## Films that contain zirconium: calculated work function and density of states near the Fermi level

Below are calculated values of the work function and density of states near the Fermi level for 11 films that contain zirconium. The method is PBE, and the program is CP2K.

| crystal | crystal structure | film | work function (eV) | DOS within 0.2 eV of the Fermi level (states/eV per atom) |
|---|---|---|---|---|
| ZrOs(110) | CsCl type | 9.3 Å | 4.4 | 0.78 |
| ZrNbSi2(11-20) | R-3m | 7.4 Å | 4.4 | 0.66 |
| ZrTiC2(010) | Pmmn | 9.1 Å | 4.2 | 0.18 |
| Sc4Zr2Al3(11-20) | – | 7 Å, Zr at the surface | 4.1 | 1.45 |
| Zr3Ta2C5(001) | – | 12 Å, Ta at the surface | 3.9 | 0.16 |
| ZrC(001) | – | 9 Å, Zr at the surface | 3.9 | 0.17 |
| ZrNbN2(11-20) | P-6m2 | 4.6 Å | 3.6 | 0.78 |
| Zr3Ti2VC6(010) | C2/m | 4.8 Å | 3.5 | 0.56 |
| Zr2HfCN2(010) | Imm2 | 6.9 Å | 2.7 | 0.24 |
| ZrTiSi2(010) | Pmn2_1 | 13.5 Å | 2.6 | 0.54 |
| ZrHfN2(110) | P4/mmm | 6.8 Å | 2.2 | 0.36 |

The density of states near the Fermi level ranges from 0.16 states/eV per atom for Zr3Ta2C5(001) to 1.45 states/eV per atom for Sc4Zr2Al3(11-20). For these crystals, the density of states near the Fermi level and the work function appear unrelated.